With PBE in SIESTA, the density of states near the Fermi level and mean nearest-neighbour distance were calculated for 14 crystals of space group R-3m that contain bismuth. The table collects the results. Of the listed quantities, only the mean atomic mass is not a calculated result, since the formula fixes it.

```json
[
  {"crystal": "GaBiN2", "DOS within 0.2 eV of the Fermi level (states/eV per atom)": 0.06, "mean atomic mass (u)": 76.68, "mean nearest-neighbour distance (Å)": 2.3240},
  {"crystal": "Zn6AlBi", "DOS within 0.2 eV of the Fermi level (states/eV per atom)": 0.32, "mean atomic mass (u)": 78.53, "mean nearest-neighbour distance (Å)": 2.6394},
  {"crystal": "Ga5Bi", "DOS within 0.2 eV of the Fermi level (states/eV per atom)": 0.42, "mean atomic mass (u)": 92.93, "mean nearest-neighbour distance (Å)": 2.7970},
  {"crystal": "NaCu4Bi2", "DOS within 0.2 eV of the Fermi level (states/eV per atom)": 0.37, "mean atomic mass (u)": 99.30, "mean nearest-neighbour distance (Å)": 2.6732},
  {"crystal": "NaZn4Bi2", "DOS within 0.2 eV of the Fermi level (states/eV per atom)": 0.29, "mean atomic mass (u)": 100.35, "mean nearest-neighbour distance (Å)": 2.7808},
  {"crystal": "Zn2BiBr", "DOS within 0.2 eV of the Fermi level (states/eV per atom)": 0.31, "mean atomic mass (u)": 104.91, "mean nearest-neighbour distance (Å)": 2.8904},
  {"crystal": "Pd6GeBi", "DOS within 0.2 eV of the Fermi level (states/eV per atom)": 0.58, "mean atomic mass (u)": 115.02, "mean nearest-neighbour distance (Å)": 2.6569},
  {"crystal": "GaCd6Bi", "DOS within 0.2 eV of the Fermi level (states/eV per atom)": 0.39, "mean atomic mass (u)": 119.15, "mean nearest-neighbour distance (Å)": 3.0155},
  {"crystal": "NaAg4Bi2", "DOS within 0.2 eV of the Fermi level (states/eV per atom)": 0.31, "mean atomic mass (u)": 124.63, "mean nearest-neighbour distance (Å)": 2.9530},
  {"crystal": "In5Bi", "DOS within 0.2 eV of the Fermi level (states/eV per atom)": 0.31, "mean atomic mass (u)": 130.51, "mean nearest-neighbour distance (Å)": 3.1204},
  {"crystal": "Sn5Bi", "DOS within 0.2 eV of the Fermi level (states/eV per atom)": 0.44, "mean atomic mass (u)": 133.75, "mean nearest-neighbour distance (Å)": 3.1676},
  {"crystal": "GaBi", "DOS within 0.2 eV of the Fermi level (states/eV per atom)": 0.57, "mean atomic mass (u)": 139.35, "mean nearest-neighbour distance (Å)": 3.2915},
  {"crystal": "NaAu4Bi2", "DOS within 0.2 eV of the Fermi level (states/eV per atom)": 0.29, "mean atomic mass (u)": 175.55, "mean nearest-neighbour distance (Å)": 2.9588},
  {"crystal": "GaPb6Bi", "DOS within 0.2 eV of the Fermi level (states/eV per atom)": 0.63, "mean atomic mass (u)": 190.24, "mean nearest-neighbour distance (Å)": 3.4139}
]
```

At the top end of the mean nearest-neighbour distance range stands GaPb6Bi with 3.4139 Å. The bottom end is GaBiN2 with 2.3240 Å. As a tendency, mean atomic mass and mean nearest-neighbour distance rise together. Entries with a higher mean atomic mass generally show a larger mean nearest-neighbour distance. One exception is Pd6GeBi: its mean atomic mass is higher than that of Ga5Bi (115.02 u against 92.93 u), yet its mean nearest-neighbour distance is smaller, at 2.6569 Å against 2.7970 Å.